Poisson's ratio, transverse speed of sound and volume per atom of crystals that contain nitrogen, a worked exercise

The Poisson's ratio, transverse speed of sound and volume per atom of 15 crystals that contain nitrogen appear in the table that follows. They come from calculations with MACE-MPA-0, carried out in MACE 0.3.16.

```json
[
  {"crystal": "Sc2AlIn2N5 (C2/m)", "Poisson's ratio": 0.25, "transverse speed of sound (km/s)": 4.2, "volume per atom (Å³)": 11.6},
  {"crystal": "TiMoCN (Pm)", "Poisson's ratio": 0.29, "transverse speed of sound (km/s)": 4.1, "volume per atom (Å³)": 9.9},
  {"crystal": "Ga5SbAs2N2 (P1)", "Poisson's ratio": 0.29, "transverse speed of sound (km/s)": 2.3, "volume per atom (Å³)": 19.1},
  {"crystal": "ScAlGaIn3N6 (Cm)", "Poisson's ratio": 0.30, "transverse speed of sound (km/s)": 3.2, "volume per atom (Å³)": 14.1},
  {"crystal": "HfNb2CN2 (P-3m1)", "Poisson's ratio": 0.30, "transverse speed of sound (km/s)": 3.5, "volume per atom (Å³)": 11.4},
  {"crystal": "Zr4NbN5 (R-3m)", "Poisson's ratio": 0.31, "transverse speed of sound (km/s)": 4.0, "volume per atom (Å³)": 12.0},
  {"crystal": "TaNb4N5 (P-6m2)", "Poisson's ratio": 0.31, "transverse speed of sound (km/s)": 4.3, "volume per atom (Å³)": 10.9},
  {"crystal": "Mg2Co2N (P4/mmm)", "Poisson's ratio": 0.32, "transverse speed of sound (km/s)": 3.1, "volume per atom (Å³)": 12.9},
  {"crystal": "TiMoN2 (R-3m)", "Poisson's ratio": 0.32, "transverse speed of sound (km/s)": 4.0, "volume per atom (Å³)": 9.9},
  {"crystal": "Zr2MoN3 (I4/mmm)", "Poisson's ratio": 0.33, "transverse speed of sound (km/s)": 3.7, "volume per atom (Å³)": 11.7},
  {"crystal": "ScInN2 (Pmn2_1)", "Poisson's ratio": 0.34, "transverse speed of sound (km/s)": 2.9, "volume per atom (Å³)": 15.4},
  {"crystal": "SiGe3Sn2N8 (Pm)", "Poisson's ratio": 0.35, "transverse speed of sound (km/s)": 3.3, "volume per atom (Å³)": 13.7},
  {"crystal": "Ca2CdC3N6 (C2/m)", "Poisson's ratio": 0.36, "transverse speed of sound (km/s)": 2.8, "volume per atom (Å³)": 14.6},
  {"crystal": "TaW5N6 (P3m1)", "Poisson's ratio": 0.38, "transverse speed of sound (km/s)": 1.9, "volume per atom (Å³)": 11.9},
  {"crystal": "In3SbN2 (I-4m2)", "Poisson's ratio": 0.43, "transverse speed of sound (km/s)": 1.2, "volume per atom (Å³)": 21.4}
]
```

With volumes per atom of 12.0 Å³ and 11.9 Å³, Zr4NbN5 and TaW5N6 are close in volume per atom. Their transverse speeds of sound, however, are 4.0 km/s and 1.9 km/s respectively. Crystals with a larger volume per atom tend, on the whole, to have a lower transverse speed of sound. Compare ScAlGaIn3N6 with TaW5N6: ScAlGaIn3N6 has the larger volume per atom, 14.1 Å³ as against 11.9 Å³, and yet its transverse speed of sound (3.2 km/s) is higher than that of TaW5N6 (1.9 km/s). Of the crystals listed, 3 contain molybdenum. Their mean volume per atom is 10.5 Å³, against 14.1 Å³ for the others.